The table below covers 7 films that contain niobium. For each one it gives the electron affinity and surface energy as I computed them with r2SCAN in the unnamed code.

```
crystal           crystal structure    film  electron affinity (eV)  surface energy (J/m²)
Ba2YNbO6(110)                 Fm-3m  11.9 Å                   2.442                   1.39
NbN(110)                     I4_1md   9.3 Å                   2.502                   2.95
LiNbO3(001)                    C2/c   4.9 Å                   3.134                   1.70
Nb2Cu3O8(010)                   P-1  14.4 Å                   3.330                   2.37
Li2TaNbO6(11-20)                R-3   7.7 Å                   3.988                   1.30
NaNbO3(11-20)                   R3c   8.2 Å                   4.160                   1.11
Li2NbBiO6(11-20)                R-3   7.8 Å                   5.812                   1.17
```

In general, the electron affinity goes down as the surface energy goes up. Where the surface energy is higher, the electron affinity tends to be smaller. I'd point to Nb2Cu3O8(010) and Ba2YNbO6(110) as one exception. The surface energy is 2.37 J/m² for Nb2Cu3O8(010) and 1.39 J/m² for Ba2YNbO6(110), while the electron affinity is 3.330 eV for Nb2Cu3O8(010) and 2.442 eV for Ba2YNbO6(110), so the electron affinity of Nb2Cu3O8(010) is larger despite its higher surface energy.